# Distance to the site's neighbours, change in volume per atom and substitution energy for a set of yttrium-doped crystals

This entry collects calculated values of the distance to the site's neighbours, change in volume per atom and substitution energy for 19 yttrium-doped crystals. All calculations were carried out in UPET at the PET-MAD-S 1.6 level.

| crystal | crystal structure | defect | mean distance to neighbours (Å) | change in volume (%) | substitution energy (eV) |
|---|---|---|---|---|---|
| WN | WC type | Y-doped, cell of 36 atoms | 2.330 | 2.18 | -2.916 |
| Au | fcc | Y-doped, cell of 27 atoms | 2.961 | 1.51 | -2.719 |
| CaCu5 | P6/mmm | Y-doped, cell of 36 atoms | 3.104 | -0.29 | -0.428 |
| AuSn | NiAs type | Y-doped, cell of 32 atoms | 3.059 | 2.50 | -0.361 |
| SrCu4As2 | R-3m | Y-doped, cell of 28 atoms | 3.235 | -2.38 | -0.197 |
| ScIr2 | cubic Laves | Y-doped, cell of 24 atoms | 3.137 | 1.07 | -0.193 |
| LuH2 | I4/mmm | Y-doped, −2% biaxial strain in the (001) plane, cell of 24 atoms | 2.196 | 1.01 | -0.034 |
| BaPd2As2 | I4/mmm | Y-doped, cell of 25 atoms | 3.389 | -2.42 | 0.035 |
| LuCu5 | I-4m2 | Y-doped, −2% biaxial strain in the (001) plane, cell of 24 atoms | 2.910 | 0.76 | 0.105 |
| ZrZn2 | cubic Laves | Y-doped, cell of 24 atoms | 3.122 | 1.38 | 0.169 |
| Ti2AlNi2Sb | R3m | Y-doped, cell of 24 atoms | 2.841 | 3.19 | 0.251 |
| LaIn3 | Cu3Au type | Y-doped, cell of 32 atoms | 3.304 | -0.93 | 0.276 |
| PaN | rock salt | Y-doped, cell of 54 atoms | 2.479 | -0.26 | 0.295 |
| Ba3P4 | Fdd2 | Y-doped, cell of 28 atoms | 3.122 | -2.32 | 0.313 |
| LiLaSb2 | P4/nmm | Y-doped, cell of 32 atoms | 3.424 | -1.02 | 0.503 |
| LaTe | rock salt | Y-doped, cell of 32 atoms | 3.134 | -0.73 | 0.658 |
| LaPd2Sb2 | P4/nmm | Y-doped, cell of 30 atoms | 3.572 | -0.49 | 0.992 |
| HfB2 | P6/mmm | Y-doped, cell of 54 atoms | 2.546 | 1.30 | 1.560 |
| ZrTiC2 | R-3m | Y-doped, cell of 28 atoms | 2.400 | 1.43 | 2.074 |

The substitution energy ranges from -2.916 eV for Y-doped WN to 2.074 eV for Y-doped ZrTiC2. For this set of crystals, knowing the change in volume per atom gives little indication of the substitution energy.

The defects are neutral, and their energies refer to atoms exchanged with the pure elements.